PET-OMat-S+D3(BJ) calculations with UPET were performed for 11 crystals that contain aluminium, and the resulting transverse speed of sound and elastic constant C44 are given in the table. The values of the mean atomic mass are derived from the composition alone and are not results of the calculations.

```json
[
  {"crystal": "Al2AsP", "structure": "R3m", "transverse speed of sound (km/s)": 3.71, "mean atomic mass (u)": 40, "C44 (GPa)": 37.5},
  {"crystal": "Al2GaAsP2", "structure": "I-4m2", "transverse speed of sound (km/s)": 3.63, "mean atomic mass (u)": 43, "C44 (GPa)": 58.3},
  {"crystal": "Al2GaSbP2", "structure": "I-4m2", "transverse speed of sound (km/s)": 3.14, "mean atomic mass (u)": 51, "C44 (GPa)": 45.6},
  {"crystal": "AlIn3S6", "structure": "R3", "transverse speed of sound (km/s)": 2.51, "mean atomic mass (u)": 56, "C44 (GPa)": 22.7},
  {"crystal": "LiAl5S8", "structure": "F-43m", "transverse speed of sound (km/s)": 4.02, "mean atomic mass (u)": 28, "C44 (GPa)": 67.2},
  {"crystal": "Al6GaP7", "structure": "I-4m2", "transverse speed of sound (km/s)": 4.27, "mean atomic mass (u)": 32, "C44 (GPa)": 62.3},
  {"crystal": "ZnAl2Se4", "structure": "I-4", "transverse speed of sound (km/s)": 2.54, "mean atomic mass (u)": 62, "C44 (GPa)": 40.6},
  {"crystal": "AlIn4As5", "structure": "I-4m2", "transverse speed of sound (km/s)": 2.29, "mean atomic mass (u)": 86, "C44 (GPa)": 36.9},
  {"crystal": "GaAlSb2", "structure": "R3m", "transverse speed of sound (km/s)": 2.45, "mean atomic mass (u)": 85, "C44 (GPa)": 25.5},
  {"crystal": "Al4AsP3", "structure": "R3m", "transverse speed of sound (km/s)": 4.03, "mean atomic mass (u)": 34, "C44 (GPa)": 39.1},
  {"crystal": "ZnAlGaSe4", "structure": "I-4", "transverse speed of sound (km/s)": 2.39, "mean atomic mass (u)": 68, "C44 (GPa)": 39.0}
]
```

A higher mean atomic mass is generally accompanied by a lower elastic constant C44, although the trend is not strict. One counterexample is found in ZnAl2Se4, whose mean atomic mass is higher than that of Al2AsP (62 u against 40 u) while its elastic constant C44 is higher (40.6 GPa against 37.5 GPa). The trend is also broken by Al2GaAsP2 and Al4AsP3, since the mean atomic mass of Al2GaAsP2 (43 u) is higher than that of Al4AsP3 (34 u), while the elastic constant C44 of Al2GaAsP2 (58.3 GPa) is higher than that of Al4AsP3 (39.1 GPa). The elastic constants C44 range from 22.7 GPa for AlIn3S6 to 67.2 GPa for LiAl5S8.